Listed below are the transverse speed of sound and longitudinal speed of sound of 10 crystals that contain nickel, as calculated with PET-OMat-S in UPET. It should be kept in mind that the mean atomic mass follows from the formula and is not a calculated result.

```
crystal      structure  transverse speed of sound (km/s)  longitudinal speed of sound (km/s)  mean atomic mass (u)
MnNi4Pd2Pt        P4mm                              2.58                               4.859                    87
Ni3Ag2Sn2         C2/m                              1.48                               3.611                    90
Co2Ni2SiGe       P-6m2                              2.20                               5.546                    56
NiPb2             Pnnm                              1.29                               2.605                   158
Co2NiRuSi8      P4/mmm                              3.30                               6.806                    42
CoNiMoSi3          R3m                              3.25                               6.502                    50
FeNiPt2           P3m1                              2.12                               4.429                   126
NiCuRu4          P-3m1                              3.17                               5.838                    88
Al5Ni2PtRu2     P4/mmm                              3.16                               5.890                    65
CoNiPt2           R-3m                              2.45                               4.584                   127
```

A broad positive relation between longitudinal speed of sound and transverse speed of sound is seen: the crystals with a higher longitudinal speed of sound mostly show a higher transverse speed of sound. One deviation is seen for Co2Ni2SiGe compared with MnNi4Pd2Pt: the longitudinal speed of sound is higher for Co2Ni2SiGe (5.546 km/s) than for MnNi4Pd2Pt (4.859 km/s), whereas the transverse speed of sound of Co2Ni2SiGe (2.20 km/s) is lower than that of MnNi4Pd2Pt (2.58 km/s). Values of the transverse speed of sound range from 1.29 km/s for NiPb2 to 3.30 km/s for Co2NiRuSi8. A mean transverse speed of sound of 3.21 km/s is obtained for the 3 crystals that contain ruthenium, and one of 2.20 km/s for the rest.